# Fermi velocity and volume per atom for a set of crystals that contain titanium

The table lists Fermi velocity and volume per atom for 8 crystals that contain titanium, calculated with RPBE in SIESTA 5.4.2. Unlike the other columns, the mean atomic mass does not come from the calculations but from the formula.

| crystal | structure | mean Fermi velocity (×10⁵ m/s) | mean atomic mass (u) | volume per atom (Å³) |
|---|---|---|---|---|
| TiRu | CsCl type | 6.4 | 74.5 | 14.98 |
| TiTaSi2 | Cmmm | 4.6 | 71.2 | 15.67 |
| TiTaPtRu | Pmmm | 4.1 | 131.2 | 16.06 |
| TiCrN | P3m1 | 3.2 | 38.0 | 11.16 |
| TiCuRuW | P4mm | 3.1 | 99.1 | 14.79 |
| TiAlNi2 | Heusler | 3.0 | 48.1 | 13.02 |
| TiCuIrW | P4mm | 2.2 | 121.9 | 14.94 |
| TiCuPtW | P4mm | 1.9 | 122.6 | 15.28 |

Where the volume per atom is larger, the mean atomic mass is usually higher too. The tendency does not hold for TiTaSi2 compared with TiCuIrW. With volume per atom values of 15.67 Å³ and 14.94 Å³, their mean atomic masses are 71.2 u and 121.9 u, so the mean atomic mass of TiTaSi2 is lower.